# Volume per atom and static permittivity of crystals that contain tellurium

This table collects volume per atom and static permittivity for 10 crystals that contain tellurium, each calculated with r2SCAN+D3(BJ)-ATM in the unnamed plane-wave code.

| crystal | structure | volume per atom (Å³) | static relative permittivity |
|---|---|---|---|
| BaSrTe2 | R-3m | 40.140 | 10.77 |
| MoTeSe | R3m | 23.090 | 15.29 |
| TeSeO6 | R-3 | 10.355 | 16.66 |
| CaTe | rock salt | 31.893 | 11.18 |
| TaCuAg2Te4 | P-42m | 29.962 | 7.76 |
| ZnTe | zinc blende | 28.165 | 10.32 |
| MgTe | wurtzite | 33.320 | 7.21 |
| Mg3ZnTe4 | P-43m | 31.998 | 7.96 |
| WTeSe | P6_3mc | 23.126 | 13.67 |
| TeO3 | R-3c | 11.427 | 12.59 |

At the top of the range in volume per atom stands BaSrTe2 with 40.140 Å³. At the bottom stands TeSeO6 with 10.355 Å³. As a rule, the entries with a larger volume per atom are those with a lower static permittivity. The trend does not hold for BaSrTe2 and TaCuAg2Te4. Although the volume per atom of BaSrTe2 is larger (40.140 Å³ versus 29.962 Å³), its static permittivity is higher (10.77 versus 7.76). The tendency also fails for CaTe and ZnTe. Although CaTe has the larger volume per atom of the two (31.893 Å³ versus 28.165 Å³), its static permittivity is higher: 11.18 against 10.32. Averaged over the 3 crystals that contain selenium, the volume per atom is 18.857 Å³. The remaining crystals average 29.558 Å³.